Films with (101) faces that contain nickel: work function and density of states near the Fermi level

The table below lists the work function and density of states near the Fermi level of 7 films with (101) faces that contain nickel, all calculated with PBE in CP2K 2026.2. Before these calculations, the structures had already been relaxed with PBEsol.

| crystal | crystal structure | film | work function (eV) | DOS within 0.2 eV of the Fermi level (states/eV per atom) |
|---|---|---|---|---|
| CoNiSi4(101) | P4/mmm | 9.2 Å | 5.094 | 0.2 |
| SrNi2Ge2(101) | I4/mmm | 3.8 Å | 4.593 | 0.4 |
| NiRuSi4(101) | P4/mmm | 9.5 Å | 5.114 | 0.5 |
| Ni2B(101) | I4/mcm | 4.8 Å | 4.974 | 0.5 |
| Al2Fe3Ni5(101) | – | 10 Å, Al at the surface | 4.567 | 0.6 |
| BaNi2As2(101) | I4/mmm | 7.7 Å | 4.000 | 0.7 |
| Zr2Ni(101) | I4/mcm | 10.0 Å | 3.537 | 1.1 |

In the work function column the two ends are NiRuSi4(101) and Zr2Ni(101): NiRuSi4(101) has the largest work function with 5.114 eV, and Zr2Ni(101) the smallest work function with 3.537 eV. Crystals with a higher density of states near the Fermi level tend to have a smaller work function, though this is not a strict rule. An example that breaks the trend is NiRuSi4(101), which has a higher density of states near the Fermi level than SrNi2Ge2(101) (0.5 states/eV per atom and 0.4 states/eV per atom) but a work function that is larger (5.114 eV and 4.593 eV).